Calculations with SevenNet-0 in SevenNet 0.13.0 provided the volume per atom, minimum optical phonon frequency and density for the 16 crystals of three elements in the following table. Unlike the other columns, the mean atomic mass follows from the formula alone and was not calculated.

| crystal | structure | volume per atom (Å³) | min. optical phonon at Γ (cm⁻¹) | mean atomic mass (u) | density (g/cm³) |
|---|---|---|---|---|---|
| InNi2Sb | P-6m2 | 17.40 | 107.1 | 88.5 | 8.4 |
| NbSe2F | Amm2 | 27.79 | −48.7 | 67.5 | 4.0 |
| MnFe7Pt8 | Cmmm | 14.03 | −43.4 | 125.4 | 14.8 |
| Hf2SnO6 | Immm | 11.13 | −137.4 | 63.5 | 9.5 |
| MgZr2O5 | Cmcm | 13.94 | 79.3 | 35.8 | 4.3 |
| Zr3AlIn2 | P4/mmm | 21.39 | 62.1 | 88.4 | 6.9 |
| Ta3V2N5 | P-6m2 | 10.20 | 42.6 | 71.5 | 11.6 |
| HfTiO4 | P-4m2 | 10.67 | −108.3 | 48.4 | 7.5 |
| InCu3O2 | Pmma | 14.89 | 29.1 | 56.2 | 6.3 |
| NbSi7C8 | Cm | 10.92 | 112.1 | 24.1 | 3.7 |
| Fe2Co5Ni3 | P3m1 | 10.50 | 29.9 | 58.2 | 9.2 |
| W3Mo2C5 | Cm | 10.53 | 84.9 | 80.3 | 12.7 |
| Ga5SbAs4 | R3m | 24.90 | 30.9 | 77.0 | 5.1 |
| Cu2SnF6 | P-31m | 13.31 | 64.1 | 40.0 | 5.0 |
| Rb3PBr6 | Fm-3m | 39.26 | −35.0 | 76.7 | 3.2 |
| Ga2SbAs | P3m1 | 26.76 | 51.5 | 84.0 | 5.2 |

In this set of crystals, the minimum optical phonon frequency does not follow the density in any clear way. For minimum optical phonon frequency, the extremes are NbSi7C8 with 112.1 cm⁻¹ and Hf2SnO6 with −137.4 cm⁻¹.

By convention, the table gives imaginary frequencies with a minus sign. Any negative entry signals that the structure is not stable in its present form.